Here are the calculated density of states near the Fermi level and work function for 16 films with (001) faces, obtained with LDA in SIESTA. Structure relaxation was done earlier, with r2SCAN.

| crystal | crystal structure | film | DOS within 0.2 eV of the Fermi level (states/eV per atom) | work function (eV) |
|---|---|---|---|---|
| Ti2AlO5(001) | Cmcm | 14.5 Å | 0.577 | 3.2 |
| Hf2NbC3(001) | I4/mmm | 20.4 Å | 0.234 | 3.7 |
| CrMoSi2(001) | P2_1 | 4.7 Å | 0.837 | 4.2 |
| IrW(001) | Pmma | 19.2 Å | 0.737 | 5.1 |
| NiSbS(001) | P2_13 | 8.8 Å | 0.474 | 4.8 |
| Nb2W(001) | I4/mmm | 9.7 Å | 1.352 | 3.4 |
| AlWO4(001) | P2_1/c | 10.0 Å | 0.445 | 4.3 |
| FeCo4Ni4(001) | I4/mmm | 6.9 Å | 1.406 | 4.7 |
| Ni4Pd(001) | C2/m | 10.6 Å | 1.877 | 4.4 |
| TiNbN2(001) | I4_1/amd | 8.6 Å | 0.452 | 3.2 |
| NiSi(001) | P2_13 | 8.9 Å | 0.312 | 4.8 |
| RuAs(001) | Pnma | 12.7 Å | 0.764 | 5.1 |
| NbIrSi(001) | Pnma | 14.5 Å | 0.650 | 4.3 |
| Hf3CN2(001) | Immm | 4.8 Å | 0.472 | 2.9 |
| Cu6Ag(001) | C2/m | 5.7 Å | 0.311 | 4.6 |
| NiAuSn(001) | I4/mmm | 12.5 Å | 0.704 | 4.6 |

Of the crystals in the table, Ni4Pd(001) has the highest density of states near the Fermi level, 1.877 states/eV per atom, and Hf2NbC3(001) the lowest density of states near the Fermi level, 0.234 states/eV per atom. Across these crystals, the density of states near the Fermi level says little about the work function. Close in density of states near the Fermi level (0.474 states/eV per atom for NiSbS(001), 0.472 states/eV per atom for Hf3CN2(001)), the two differ clearly in work function: 4.8 eV and 2.9 eV.